For 18 crystals of space group I4/mmm I calculated the net spin moments per atom with LDA, running the calculations in VASP 6.6.1. The table lists the results. I took the crystal structures as relaxed with PBEsol and did not relax them again. The mean atomic mass is not a result of the calculations. It follows directly from each formula.

```
crystal      mean atomic mass (u)  net moment per atom (μB)
BaCrSb2                     108.2                      0.00
VBe12                        12.2                      0.00
MnN                          34.5                      0.00
CeRu2Si2                     79.7                      0.00
BaVSb2                      107.9                      0.00
TiAu2                       147.3                      0.00
Al3Fe2                       38.5                      0.02
Ba2CuTeO6                    56.2                      0.08
Sr3Co2Br2O5                  51.7                      0.25
Ni2Cu                        60.3                      0.26
Mn3Ga                        58.6                      0.36
CoCu2                        62.0                      0.49
Sr3Fe2Br2O5                  51.2                      0.57
CoNi8                        58.7                      0.72
CoNi3                        58.8                      0.84
MnFeNi2Pt4                  126.1                      1.13
FeNi2                        57.7                      1.19
Fe4Co                        56.5                      2.20
```

The mean atomic mass and the net spin moment per atom do not follow each other in any clear way here. For the 5 crystals that contain iron, the net spin moment per atom averages 1.02 μB, against 0.23 μB for the remaining ones. Ba2CuTeO6 and Fe4Co show how far apart the net spin moment per atom can be at nearly equal mean atomic mass: 56.2 u and 56.5 u for the mean atomic mass, 0.08 μB and 2.20 μB for the net spin moment per atom. These results do not establish that all of the crystals can be produced. Some of them have so far only been described on paper.